For 10 crystals of four elements, the elastic constant C12, elastic constant C33, elastic constant C44 and density were calculated with PET-MAD-S 1.6 using UPET. The results are given in the table below.

```
crystal             C12 (GPa)  C33 (GPa)  C44 (GPa)  density (g/cm³)
GaIn2BiO6 (R3)            145      193.8      59.22             8.01
Ba2HfNbO6 (P4/mmm)         79      329.3      91.79             7.52
ScZn2Te3F (P-6m2)          65      116.7       9.10             6.40
ZnCu2GeSe4 (I-4)           51       83.4      37.94             5.52
AlGaSbP (R3m)              41      131.5      27.97             4.23
Zn4Te2SeS (P3m1)           39      109.4      24.57             5.26
Zn5Te2Se2S (R3m)           37      108.5      25.02             5.27
Zn2Pb2As3P (R3m)           36      105.5      24.19             6.40
RbKZrF6 (P-3m1)            21       41.4      15.53             3.70
Cs2TiWCl6 (P-3m1)          12       75.2      20.82             4.43
```

When the crystals were compared pairwise, the one with the higher density usually also had the higher elastic constant C12. Compared with AlGaSbP, Zn2Pb2As3P had a higher density (6.40 g/cm³ against 4.23 g/cm³) but a lower elastic constant C12 (36 GPa against 41 GPa), contrary to the trend. Of the crystals in the table, GaIn2BiO6 had the highest density (8.01 g/cm³) and RbKZrF6 the lowest density (3.70 g/cm³).